Listed here are 11 crystals of space group R3m with their mean nearest-neighbour distance and density of states near the Fermi level, all calculated with PBEsol using GPAW.

```
crystal	mean nearest-neighbour distance (Å)	DOS within 0.2 eV of the Fermi level (states/eV per atom)
LaLuBiSb	3.09	0.17
ZnSnBi2	2.77	0.16
GaAuTe2	2.65	0.27
Li2AlAuAs2	2.50	0.11
AuBiSeO	2.49	0.17
Li2AlCuAs2	2.45	0.07
Au2AsCl	2.41	0.31
TiMoSiC	2.23	0.79
ZrTaCN	2.22	0.30
TaVSiC	2.21	0.89
NbVBC	2.14	0.47
```

Where the mean nearest-neighbour distance is larger, the density of states near the Fermi level is generally lower. LaLuBiSb is an exception: its mean nearest-neighbour distance is larger than that of Li2AlCuAs2 (3.09 Å against 2.45 Å), yet its density of states near the Fermi level is higher (0.17 states/eV per atom against 0.07 states/eV per atom). Of the crystals listed, TaVSiC has the highest density of states near the Fermi level (0.89 states/eV per atom) and Li2AlCuAs2 the lowest density of states near the Fermi level (0.07 states/eV per atom).